Calculated maximum atomic spin moment and density of states near the Fermi level for crystals that contain vanadium

The maximum atomic spin moment and density of states near the Fermi level shown for the following 19 crystals that contain vanadium were obtained by calculation, with PBEsol as the method and FLEUR MaX-R8.1 as the code. Before these calculations, all structures were relaxed with PBE. Unlike the other columns, the mean atomic mass is taken from the formula, not calculated.

| crystal | max. spin moment of an atom (μB) | DOS within 0.2 eV of the Fermi level (states/eV per atom) | mean atomic mass (u) |
|---|---|---|---|
| Hf4VCN4 (R3m) | 0.001 | 0.419 | 83.3 |
| VO2 (fluorite) | 1.044 | 0.704 | 27.6 |
| VBiN2F2 (Cmmm) | 0.941 | 0.440 | 54.3 |
| TiVCrN3 (P3m1) | 2.196 | 0.532 | 32.1 |
| HfVN2 (P4/mmm) | 1.120 | 0.738 | 64.4 |
| VMnP (P4/nmm) | 1.459 | 0.795 | 45.6 |
| MgVHg6 (P-6m2) | 2.783 | 0.653 | 159.8 |
| VCr3C4 (Pmmm) | 0.903 | 0.924 | 31.9 |
| VO2 (rutile) | 0.914 | 0.521 | 27.6 |
| VSe (NiAs type) | 1.886 | 0.854 | 65.0 |
| NbVC2 (P-6m2) | 0.322 | 0.885 | 42.0 |
| VWN2 (P4/mmm) | 0.784 | 0.763 | 65.7 |
| HfVC (P3m1) | 0.000 | 1.212 | 80.5 |
| V2Te3 (R-3) | 2.010 | 1.053 | 96.9 |
| V3Ga (Pm-3n) | 0.000 | 1.914 | 55.6 |
| VPbO3 (cubic perovskite) | 0.310 | 0.381 | 61.2 |
| NbVN2 (P4/mmm) | 0.705 | 0.751 | 43.0 |
| TiVO4 (Cmmm) | 0.843 | 0.482 | 27.1 |
| VMoTe2 (P-3m1) | 1.424 | 0.599 | 100.5 |

For TiVCrN3 and VCr3C4, the mean atomic mass is almost the same (32.1 u against 31.9 u), whereas the maximum atomic spin moment differs clearly (2.196 μB against 0.903 μB). Across these entries, the mean atomic mass and the maximum atomic spin moment vary without an evident pattern between them. On average, the maximum atomic spin moment is 0.306 μB for the 4 crystals that contain carbon, and 1.228 μB for the rest.